# Volume per atom and density of states near the Fermi level of crystals of space group P3m1 that contain silver

Below are the volume per atom and density of states near the Fermi level for 7 crystals of space group P3m1 that contain silver. All values were calculated with optB88-vdW using VASP 6.6.1.

| crystal | volume per atom (Å³) | DOS within 0.2 eV of the Fermi level (states/eV per atom) |
|---|---|---|
| TiIn2Ag | 21.33 | 0.74 |
| TiGa2Ag | 17.46 | 0.81 |
| CuAgIrRu | 14.63 | 0.82 |
| TiCuAg | 15.60 | 0.88 |
| TiAl2Ag | 16.76 | 0.95 |
| CuAgRu | 14.50 | 0.98 |
| CuAgRhIr | 14.66 | 0.98 |

The series TiAl2Ag 0.95 states/eV per atom, TiGa2Ag 0.81 states/eV per atom, TiIn2Ag 0.74 states/eV per atom replaces one element by the next in its group, and each step lowers the density of states near the Fermi level. On the whole, the density of states near the Fermi level is lower where the volume per atom is larger. TiAl2Ag goes against this tendency. Its volume per atom is larger than that of CuAgIrRu (16.76 Å³ against 14.63 Å³), yet its density of states near the Fermi level, 0.95 states/eV per atom, is higher than the 0.82 states/eV per atom of CuAgIrRu. For the 4 crystals that contain titanium, the density of states near the Fermi level averages 0.84 states/eV per atom. The other crystals average 0.93 states/eV per atom.